For 15 point defects in crystals that contain copper, the maximum gap near the Fermi level and maximum atomic spin moment were calculated with the unnamed code at the r2SCAN level. The results are given in the table. The crystal structures had been relaxed beforehand with PBEsol.

```json
[
  {"crystal": "LiAl10CuO16", "crystal structure": "P2/m", "defect": "Al vacancy (site 2 of 5), cell of 27 atoms", "max. gap near the Fermi level (eV)": 3.7, "max. spin moment of an atom (μB)": 1.0},
  {"crystal": "CuSnF6", "crystal structure": "P-1", "defect": "Al-doped, cell of 32 atoms", "max. gap near the Fermi level (eV)": 2.2, "max. spin moment of an atom (μB)": 1.0},
  {"crystal": "ScInCu2O4", "crystal structure": "C2/m", "defect": "N-doped, −0.75% biaxial strain in the (001) plane, cell of 32 atoms", "max. gap near the Fermi level (eV)": 1.5, "max. spin moment of an atom (μB)": 0.2},
  {"crystal": "Cs2NbCuSe4", "crystal structure": "Fddd", "defect": "25% Zn", "max. gap near the Fermi level (eV)": 1.5, "max. spin moment of an atom (μB)": 0.3},
  {"crystal": "AlInCu2O4", "crystal structure": "C2/m", "defect": "In vacancy, −0.5% biaxial strain in the (001) plane, cell of 31 atoms", "max. gap near the Fermi level (eV)": 1.4, "max. spin moment of an atom (μB)": 0.3},
  {"crystal": "Ti2AlCuO6", "crystal structure": "R3", "defect": "Cu vacancy, cell of 39 atoms", "max. gap near the Fermi level (eV)": 1.2, "max. spin moment of an atom (μB)": 0.3},
  {"crystal": "AlGaCu2O4", "crystal structure": "C2/m", "defect": "Al vacancy, +2.4% biaxial strain in the (10-10) plane, cell of 31 atoms", "max. gap near the Fermi level (eV)": 0.9, "max. spin moment of an atom (μB)": 0.3},
  {"crystal": "GaCuW2O8", "crystal structure": "P2", "defect": "N-doped, cell of 24 atoms", "max. gap near the Fermi level (eV)": 0.8, "max. spin moment of an atom (μB)": 0.5},
  {"crystal": "Na2Cu2TeO6", "crystal structure": "C2/m", "defect": "Cu vacancy, cell of 32 atoms", "max. gap near the Fermi level (eV)": 0.7, "max. spin moment of an atom (μB)": 0.7},
  {"crystal": "NaCu7O4", "crystal structure": "C2/m", "defect": "F-doped, cell of 24 atoms", "max. gap near the Fermi level (eV)": 0.6, "max. spin moment of an atom (μB)": 0.1},
  {"crystal": "Cu2O", "crystal structure": "Pn-3m", "defect": "Mn-doped, cell of 24 atoms", "max. gap near the Fermi level (eV)": 0.5, "max. spin moment of an atom (μB)": 3.4},
  {"crystal": "SrCu2S2", "crystal structure": "I4/mmm", "defect": "H interstitial, cell of 46 atoms", "max. gap near the Fermi level (eV)": 0.3, "max. spin moment of an atom (μB)": 0.2},
  {"crystal": "Ti2FeCuO6", "crystal structure": "R3", "defect": "Cu vacancy, cell of 39 atoms", "max. gap near the Fermi level (eV)": 0.3, "max. spin moment of an atom (μB)": 3.8},
  {"crystal": "Mn2FeCuO6", "crystal structure": "R3", "defect": "Cu vacancy, cell of 39 atoms", "max. gap near the Fermi level (eV)": 0.3, "max. spin moment of an atom (μB)": 3.7},
  {"crystal": "InCuSe2", "crystal structure": "I-42d", "defect": "Ti-doped, cell of 32 atoms", "max. gap near the Fermi level (eV)": 0.2, "max. spin moment of an atom (μB)": 0.8}
]
```

The maximum gap near the Fermi level ranges from 0.2 eV for Ti-doped InCuSe2 to 3.7 eV for the Al vacancy in LiAl10CuO16. No systematic dependence of the maximum gap near the Fermi level on the maximum atomic spin moment can be discerned from these data.